**Table of Young's modulus, bulk modulus and density, crystals that contain sulfur**

Calculated values (r2SCAN+rVV10, the unnamed code) of the Young's modulus, bulk modulus and density are tabulated for 8 crystals that contain sulfur.

```
crystal            Young's modulus (GPa)  bulk modulus (GPa)  density (g/cm³)
Sb2Te2S (R3m)                      34.40                  36              6.0
W3MoS8 (P-6m2)                    102.71                  60              6.9
HfPdS4 (P2/m)                      57.37                  39              5.6
PtSO (P3m1)                       133.75                  84              9.5
Cr3AlCd2S8 (R-3m)                  92.68                  92              4.1
Al2S3 (R-3c)                      153.04                 108              2.9
Pt2SeSO2 (Pm)                     128.58                  86             10.1
In2SeS (P-3m1)                     41.11                  30              5.1
```

Crystals with a higher Young's modulus mostly have a higher bulk modulus as well. PtSO and Cr3AlCd2S8 run against this. PtSO has the higher Young's modulus (133.75 GPa against 92.68 GPa), but its bulk modulus, 84 GPa, is lower than the 92 GPa of Cr3AlCd2S8. Of all entries, the bulk modulus is highest for Al2S3, at 108 GPa, and lowest for In2SeS, at 30 GPa.